Point defects in crystals that contain indium: maximum gap near the Fermi level and defect formation energy

Below are 11 point defects in crystals that contain indium with their maximum gap near the Fermi level and defect formation energy. The values come from r2SCAN calculations run in VASP.

```
crystal	crystal structure	defect	max. gap near the Fermi level (eV)	defect formation energy (eV)
Ga5InN6	Cm	Ga vacancy (site 4 of 5), cell of 23 atoms	0.3	7.139
Al3InSb2AsP	Pmm2	In-on-P antisite, cell of 32 atoms	0.4	2.565
Ga3In4AsP6	Cm	P-on-In antisite (site 3 of 4), cell of 28 atoms	0.4	2.625
Ga3In2N5	R3m	In-on-Ga antisite (site 3 of 3), cell of 30 atoms	0.5	0.991
In2CdSiAs4	I-42m	In-on-Si antisite, cell of 32 atoms	0.6	0.485
Al2GaInSe6	R3	H interstitial, cell of 31 atoms	0.8	1.392
ScAlIn3N5	R3m	N vacancy (site 2 of 5), cell of 29 atoms	1.1	2.041
GaInN2	Cm	N vacancy (site 6 of 6), cell of 35 atoms	1.6	2.464
Al5Ga2InAs2P6	P1	As-on-P antisite (site 6 of 6), cell of 32 atoms	1.8	0.165
Al5InN6	Cm	N vacancy (site 3 of 6), cell of 35 atoms	1.9	6.417
Ga3InO6	Cm	O vacancy (site 2 of 6), cell of 29 atoms	2.6	4.445
```

- At one end of the defect formation energy column stands the Ga vacancy in Ga5InN6 with 7.139 eV. At the other end stands the As-on-P antisite in Al5Ga2InAs2P6 with 0.165 eV.
- Sorted by defect formation energy, the crystals show no orderly pattern in their maximum gaps near the Fermi level.
- Splitting the table helps here. The 4 crystals that contain arsenic have a mean defect formation energy of 1.460 eV, the others one of 3.556 eV.

The defects are neutral. Their energies are for atoms exchanged with the pure elements.